Maximum atomic spin moment and defect formation energy for a set of point defects in crystals that contain nitrogen

Here we give the maximum atomic spin moment and defect formation energy of 9 point defects in crystals that contain nitrogen. The values come from PBEsol calculations in VASP.

| crystal | crystal structure | defect | max. spin moment of an atom (μB) | defect formation energy (eV) |
|---|---|---|---|---|
| ScInN2 | P3m1 | N interstitial, cell of 37 atoms | 0.2 | 2.23 |
| Ti3CrN4 | P4/mmm | Cr-on-Ti antisite (site 2 of 2), cell of 32 atoms | 2.1 | 2.78 |
| AlN | wurtzite | N vacancy, +1% biaxial strain in the (0001) plane, cell of 35 atoms | 0.0 | 3.09 |
| Ge2SiN4 | I-42d | N interstitial, cell of 29 atoms | 0.3 | 4.08 |
| Si3N4 | P31c | Si-on-N antisite (site 4 of 4), cell of 28 atoms | 0.3 | 4.71 |
| GaIn3N4 | P3m1 | In vacancy (site 1 of 6), cell of 47 atoms | 0.5 | 6.35 |
| Ge3Sn3N8 | Pm | Ge vacancy (site 1 of 3), cell of 27 atoms | 0.7 | 8.91 |
| Si5GeN8 | R-3m | Si vacancy (4-fold site), cell of 27 atoms | 0.0 | 10.23 |
| Si3Ge3N8 | C2 | Si vacancy (site 2 of 2), cell of 27 atoms | 0.5 | 10.53 |

No clear pattern connects the defect formation energy with the maximum atomic spin moment in this table. Each defect is neutral, and its energy is for exchange of atoms with the pure elements.